Computed values of band gap and ionisation energy, films that contain aluminium

The table below lists 17 films that contain aluminium with their band gap and ionisation energy. All values were calculated with PBE in VASP 6.6.1. Before these calculations, all structures were relaxed with PBEsol.

```
crystal            crystal structure                    film  band gap (eV)  ionisation energy (eV)
AlHO2(010)                      Pnma                   4.3 Å          3.910                    8.49
AlH3(010)                       Pnnm                  11.0 Å          2.917                    6.27
La2ScAlO6(11-20)                 R-3                  11.1 Å          3.821                    5.92
GaAlN2(010)                   Pmc2_1                  10.9 Å          2.276                    5.81
AlInP2(11-20)                   P3m1                   8.0 Å          1.756                    5.58
AlTlSeS(11-20)                   R3m                   7.3 Å          1.193                    5.46
AlGa2AsP2(010)                    Cm                   7.8 Å          1.166                    5.34
Al2BAs3(11-20)                  P3m1                   7.6 Å          0.807                    5.17
AlInAs2(11-20)                   R3m                   6.2 Å          0.383                    5.13
GaAlAs2(11-20)                   R3m                  10.0 Å          0.754                    5.12
AlGa2As3(010)                   Imm2                  12.1 Å          0.898                    5.08
AlIn2As3(11-20)                 P3m1                   6.3 Å          0.424                    5.06
Al2GaInN4(100)                   I-4                   9.1 Å          0.466                    4.72
AlInTeC(11-20)                   R3m                   5.8 Å          0.376                    4.66
ScAlGaN3(11-20)                 P3m1                   9.7 Å          1.944                    4.54
ScAlIn2N4(110)                     –  9 Å, Al at the surface          0.225                    4.29
SrCaAl4Si4(11-20)                  –  8 Å, Sr at the surface          0.267                    3.42
```

In most cases, the crystal with the larger band gap also has the higher ionisation energy. ScAlGaN3(11-20) and AlInAs2(11-20) go against this tendency. With a band gap of 1.944 eV, ScAlGaN3(11-20) is above AlInAs2(11-20) (0.383 eV), while the ionisation energy of ScAlGaN3(11-20), 4.54 eV, is lower than that of AlInAs2(11-20), 5.13 eV. Looking at the ionisation energy column, the values range from 3.42 eV for SrCaAl4Si4(11-20) up to 8.49 eV for AlHO2(010).